Longitudinal speed of sound, elastic constant C12 and Young's modulus of crystals of space group P4/mmm

I calculated the longitudinal speed of sound, elastic constant C12 and Young's modulus of 7 crystals of space group P4/mmm with PBE in the unnamed plane-wave code, and the table below lists the results.

| crystal | longitudinal speed of sound (km/s) | C12 (GPa) | Young's modulus (GPa) |
|---|---|---|---|
| NiSnPF | 4.28 | 34.6 | 71 |
| Y2Al8Co | 6.81 | 38.8 | 159 |
| NiAg | 4.44 | 85.1 | 120 |
| LiTi2BiO6 | 6.93 | 99.6 | 196 |
| K2OsMoO6 | 7.31 | 122.4 | 277 |
| AlInPt5 | 4.00 | 162.8 | 152 |
| Ta2SiC | 5.57 | 196.4 | 294 |

Of all rows, Ta2SiC shows the highest Young's modulus, at 294 GPa. The lowest Young's modulus belongs to NiSnPF, at 71 GPa. Where the Young's modulus is higher, the elastic constant C12 is usually higher too. The rule is not strict. Compare LiTi2BiO6 and AlInPt5. The Young's modulus of LiTi2BiO6 is higher (196 GPa against 152 GPa), and still its elastic constant C12 is lower (99.6 GPa against 162.8 GPa). Not all of these crystals are known to be makeable. Calculations like these cannot settle that, and some exist only on paper.